# Calculated maximum shift of a host atom and outward shift of the neighbours of point defects in crystals that contain titanium

Here I collect 11 point defects in crystals that contain titanium together with their maximum shift of a host atom and outward shift of the neighbours. All values come from my own PBEsol calculations in GPAW.

| crystal | crystal structure | defect | max. shift of a host atom (Å) | mean outward shift of neighbours (Å) |
|---|---|---|---|---|
| Ti3Be2Ga | P-3m1 | Be-on-Ti antisite (next to 6 Be, 2 Ga and 6 Ti), cell of 36 atoms | 0.3 | -0.10 |
| Ti4Co7Ge6 | Im-3m | Ge-on-Co antisite (6-fold site), cell of 34 atoms | 0.1 | 0.10 |
| Ti | fcc | Ti vacancy, cell of 26 atoms | 0.0 | 0.04 |
| TiNiGe | Pnma | Ti-on-Ge antisite, cell of 24 atoms | 0.1 | 0.02 |
| TiSe2 | – | Ti vacancy, sheet, cell of 35 atoms | 0.1 | 0.01 |
| Ti2GaAs3 | P-6m2 | Ti-on-Ga antisite, cell of 24 atoms | 0.1 | -0.07 |
| ZrTi3N4 | Pm-3m | Zr vacancy, cell of 31 atoms | 0.1 | -0.03 |
| Li5TiP3 | C2/c | Li-on-Ti antisite, cell of 36 atoms | 0.2 | 0.21 |
| Ti3AlC | Pm-3m | C vacancy, cell of 34 atoms | 0.1 | -0.05 |
| TiSeS | – | Ti vacancy, sheet, cell of 35 atoms | 0.3 | 0.09 |
| Ti2WSi6 | C222 | Ti-on-W antisite, cell of 36 atoms | 0.0 | -0.01 |

If we sort the table by outward shift of the neighbours, the Be-on-Ti antisite in Ti3Be2Ga comes at one end with -0.10 Å and the Li-on-Ti antisite in Li5TiP3 at the other with 0.21 Å. If there is a connection between maximum shift of a host atom and outward shift of the neighbours in these crystals, the table does not show it clearly.